**Surface energy, mean nearest-neighbour distance and band gap of films with (100) faces that contain oxygen**

The table lists surface energy, mean nearest-neighbour distance and band gap for 8 films with (100) faces that contain oxygen, all computed with r2SCAN in VASP.

| crystal | crystal structure | film | surface energy (J/m²) | mean nearest-neighbour distance (Å) | band gap (eV) |
|---|---|---|---|---|---|
| LaZnSbO(100) | P4/nmm | 4.2 Å | 0.7 | 2.4187 | 0.86 |
| TiNbO4(100) | Cmmm | 6.6 Å | 0.7 | 1.8994 | 0.00 |
| NbCrO4(100) | I-4m2 | 3.9 Å | 0.8 | 1.8828 | 1.69 |
| LaCuSO(100) | P4/nmm | 7.9 Å | 0.8 | 2.2660 | 1.86 |
| Mg2Ge3O8(100) | C2/m | 4.9 Å | 1.0 | 1.8766 | 3.86 |
| HfO2(100) | P4_2/nmc | 3.5 Å | 1.1 | 1.9773 | 4.46 |
| Zn2CdO3(100) | Cmc2_1 | 10.1 Å | 1.1 | 1.9645 | 1.25 |
| HfNbO4(100) | P-42_1m | 7.2 Å | 1.2 | 1.9406 | 0.00 |

In this set, the surface energy shows no clear trend with the band gap. The band gap averages 0.56 eV over the 3 crystals that contain niobium and 2.46 eV over the rest.